## Band gaps in a set of crystals of space group Cm

To get a feel for how such data can be read, we start from a table of 9 crystals of space group Cm. Their band gaps were calculated with LDA in CP2K 2026.2. For these calculations we started from crystal structures that had been relaxed with r2SCAN. The values of mean atomic mass are not outcomes of the calculations but follow from the formula of each crystal.

```
crystal          mean atomic mass (u)  band gap (eV)
Al4GaB3P8                          29          0.699
ScGa3O6                            35          2.656
Al4GaB3As8                         51          0.532
Al5SbAs3P                          51          0.881
Si3Ge2Sn3C4                        53          0.000
Al2GaInSbAs3                       73          0.397
Al4GaB3Sb8                         74          0.000
AlIn4As4P                          82          0.000
Cd2Cu4Si2Te3Se5                    82          0.000
```

If we follow one element down its group while keeping everything else fixed, as in Al4GaB3P8 0.699 eV, Al4GaB3As8 0.532 eV, Al4GaB3Sb8 0.000 eV, the band gap goes down at each step. There is a clear inverse trend between the band gap and the mean atomic mass. On the whole, the crystals with a larger band gap show a lower mean atomic mass. The comparison of ScGa3O6 with Al4GaB3P8 goes against the trend. Although ScGa3O6 has the larger band gap of the two, 2.656 eV rather than 0.699 eV, its mean atomic mass is higher: 35 u against 29 u.